Table entries give the minimum optical phonon frequency and density for 11 crystals of three elements. These values come from HSE06 calculations carried out in the unnamed code. The mean atomic mass is determined by the formula and does not depend on the calculations.

```json
[
  {"crystal": "Al3InSe4", "structure": "Pm-3m", "mean atomic mass (u)": 64.0, "min. optical phonon at Γ (cm⁻¹)": 59, "density (g/cm³)": 4.952},
  {"crystal": "WMoO6", "structure": "P4/n", "mean atomic mass (u)": 47.0, "min. optical phonon at Γ (cm⁻¹)": -225, "density (g/cm³)": 5.665},
  {"crystal": "LiNbO2", "structure": "P6_3/mmc", "mean atomic mass (u)": 33.0, "min. optical phonon at Γ (cm⁻¹)": 68, "density (g/cm³)": 5.809},
  {"crystal": "ZrGeO4", "structure": "I4_1/a", "mean atomic mass (u)": 38.0, "min. optical phonon at Γ (cm⁻¹)": 171, "density (g/cm³)": 6.067},
  {"crystal": "GaCuO2", "structure": "R-3m", "mean atomic mass (u)": 41.3, "min. optical phonon at Γ (cm⁻¹)": 130, "density (g/cm³)": 6.247},
  {"crystal": "Ti3NbGe2", "structure": "I4mm", "mean atomic mass (u)": 63.6, "min. optical phonon at Γ (cm⁻¹)": 120, "density (g/cm³)": 6.564},
  {"crystal": "NbBiO4", "structure": "P2/c", "mean atomic mass (u)": 61.0, "min. optical phonon at Γ (cm⁻¹)": 46, "density (g/cm³)": 7.699},
  {"crystal": "Al2CuRh3", "structure": "P4/mmm", "mean atomic mass (u)": 71.0, "min. optical phonon at Γ (cm⁻¹)": 116, "density (g/cm³)": 9.074},
  {"crystal": "Ta2Al3Ir", "structure": "P6_3/mmc", "mean atomic mass (u)": 105.8, "min. optical phonon at Γ (cm⁻¹)": 39, "density (g/cm³)": 11.560},
  {"crystal": "GaAu5P", "structure": "P4/mmm", "mean atomic mass (u)": 155.1, "min. optical phonon at Γ (cm⁻¹)": 29, "density (g/cm³)": 14.432},
  {"crystal": "TaW5Mo2", "structure": "I4/mmm", "mean atomic mass (u)": 161.5, "min. optical phonon at Γ (cm⁻¹)": 131, "density (g/cm³)": 16.856}
]
```

The mean atomic mass and the minimum optical phonon frequency appear to vary independently of each other within this set. The minimum optical phonon frequency ranges from -225 cm⁻¹ for WMoO6 to 171 cm⁻¹ for ZrGeO4.

Imaginary phonon frequencies appear in the table with a minus sign. A structure with such a mode is not stable in its present form.